The table holds calculated minimum direct gap and ionisation energy of 16 films that contain sulfur. Method: PBE0@PBE. Program: GPAW. The crystal structures were relaxed beforehand with PBEsol, a different method.

| crystal | crystal structure | film | minimum direct gap (eV) | ionisation energy (eV) |
|---|---|---|---|---|
| SiS2(110) | I-42d | 9.5 Å | 4.28 | 7.86 |
| BaHfS3(11-20) | P3m1 | 8.9 Å | 3.57 | 5.24 |
| Mg2Zn2SeS3(11-20) | P3m1 | 5.9 Å | 4.48 | 7.10 |
| NaS(10-10) | P-62m | 11.0 Å | 2.88 | 4.75 |
| ZnCd2S3(100) | C2 | 18.0 Å | 3.32 | 7.10 |
| Sr2SO(11-20) | R-3m | 7.8 Å | 3.96 | 5.31 |
| GaInTeS(100) | Pmn2_1 | 6.1 Å | 1.65 | 5.91 |
| PtSnS4(110) | Imma | 10.2 Å | 2.05 | 6.84 |
| RbSO2F(001) | P2_1/m | 6.8 Å | 6.87 | 7.77 |
| ZrGeSO3(001) | – | 10 Å, S at the surface | 3.53 | 6.95 |
| Zn3Hg2SeS4(11-20) | – | 8 Å, Se at the surface | 3.08 | 6.79 |
| Zn2SeS(010) | Cm | 7.8 Å | 4.19 | 7.06 |
| LiGaS2(11-20) | – | 8 Å, S at the surface | 3.96 | 7.20 |
| MgCdS2(11-20) | P3m1 | 8.2 Å | 4.22 | 7.43 |
| ZrS2(010) | P2_1/c | 12.7 Å | 2.73 | 4.95 |
| Zn4SeS3(010) | Cm | 3.8 Å | 4.91 | 7.40 |

- RbSO2F(001) has the largest minimum direct gap in the table, 6.87 eV. The smallest minimum direct gap belongs to GaInTeS(100), with 1.65 eV.
- Sorted by ionisation energy, the crystals show a mostly rising minimum direct gap. A crystal with a higher ionisation energy usually has a larger minimum direct gap.
- Compare PtSnS4(110) and BaHfS3(11-20). For PtSnS4(110), the ionisation energy is 6.84 eV, for BaHfS3(11-20) it is 5.24 eV. So the ionisation energy of PtSnS4(110) is higher. But the minimum direct gap of PtSnS4(110), 2.05 eV, is smaller than that of BaHfS3(11-20), 3.57 eV.
- 3 crystals contain oxygen. Their mean minimum direct gap is 4.79 eV. For the others it is 3.49 eV.